**Crystals that contain zinc: band gaps**

What follows is a table of band gaps for 13 crystals that contain zinc, computed with r2SCAN in GPAW. I should add that the mean atomic mass was not calculated in the runs. You get it from the formula alone.

| crystal | structure | mean atomic mass (u) | band gap (eV) |
|---|---|---|---|
| LuYZnOs | F-43m | 129.9 | 0.0 |
| ZnInBiTe | R3m | 129.2 | 0.0 |
| Zn3Pb3TeS5 | P3m1 | 92.1 | 0.0 |
| ZnRh | CsCl type | 84.1 | 0.0 |
| ZnBeCdSe3 | P3m1 | 70.6 | 1.6 |
| Zn4TeS3 | Amm2 | 60.7 | 1.2 |
| Zn3AsP | Cmme | 60.4 | 0.0 |
| ZnSnO2 | Imma | 54.0 | 1.7 |
| LiZnAs | half-Heusler | 49.1 | 1.2 |
| ZnAgF3 | Pnma | 46.0 | 2.1 |
| Mg4ZnSe2S3 | Imm2 | 41.7 | 3.2 |
| MgZnSnO4 | Imma | 38.9 | 2.2 |
| ZnCu2O4 | I4_1/amd | 36.6 | 0.6 |

The mean atomic mass and the band gap mostly move in opposite directions here, with a higher mean atomic mass usually meaning a smaller band gap. The tendency does not hold for ZnSnO2 and ZnCu2O4. Although ZnSnO2 has a higher mean atomic mass (54.0 u against 36.6 u), its band gap (1.7 eV) is larger than that of ZnCu2O4 (0.6 eV). Another pair that does not fit is ZnBeCdSe3 and Zn3AsP. Although ZnBeCdSe3 has the higher mean atomic mass, at 70.6 u versus 60.4 u, its band gap is larger: 1.6 eV against 0.0 eV for Zn3AsP.